Listed here are 17 crystals of space group I4/mmm together with their elastic constant C13, Debye temperature and elastic constant C11. All values were obtained from MACE-MPA-0 calculations carried out in MACE.

| crystal | C13 (GPa) | elastic Debye temperature (K) | C11 (GPa) |
|---|---|---|---|
| Co4Pd | 162.18 | 454.2 | 328.1 |
| Ni2Pd | 159.19 | 410.8 | 306.2 |
| V7Co | 157.57 | 408.6 | 273.1 |
| Ni2IrSi6 | 152.31 | 374.3 | 231.2 |
| Zr3RuN4 | 149.36 | 516.1 | 376.1 |
| Fe2CoNi | 148.15 | 380.1 | 187.7 |
| TaV4C5 | 136.08 | 780.1 | 585.4 |
| Ni2PdSi6 | 129.33 | 338.4 | 189.3 |
| Al3Fe2 | 105.16 | 618.9 | 228.0 |
| NbSi2 | 103.19 | 572.5 | 219.7 |
| Zn3N2 | 78.60 | 336.3 | 253.7 |
| Sc2Zn4FeGe2 | 71.16 | 339.5 | 136.3 |
| Sc2Al4FeGe2 | 53.51 | 463.3 | 180.4 |
| Ba2PdPbO4 | 38.99 | 265.6 | 172.0 |
| Y2InTl5 | 38.85 | 167.2 | 85.6 |
| Sn4PbSe5 | 16.24 | 193.2 | 73.1 |
| Rb5Sr2As3 | 8.89 | 163.0 | 31.7 |

At 585.4 GPa, TaV4C5 has the highest elastic constant C11 in the table, and Rb5Sr2As3, at 31.7 GPa, has the lowest. A higher elastic constant C11 tends to go with a higher elastic constant C13, although the relation is not strict.

Against this tendency, the elastic constant C13 of Zn3N2 is lower than that of Fe2CoNi, 78.60 GPa as opposed to 148.15 GPa, even though Zn3N2 has the higher elastic constant C11 of the two (253.7 GPa as opposed to 187.7 GPa). A further exception is TaV4C5, whose elastic constant C11 of 585.4 GPa is higher than the 273.1 GPa of V7Co, yet whose elastic constant C13 of 136.08 GPa is lower than that of V7Co (157.57 GPa).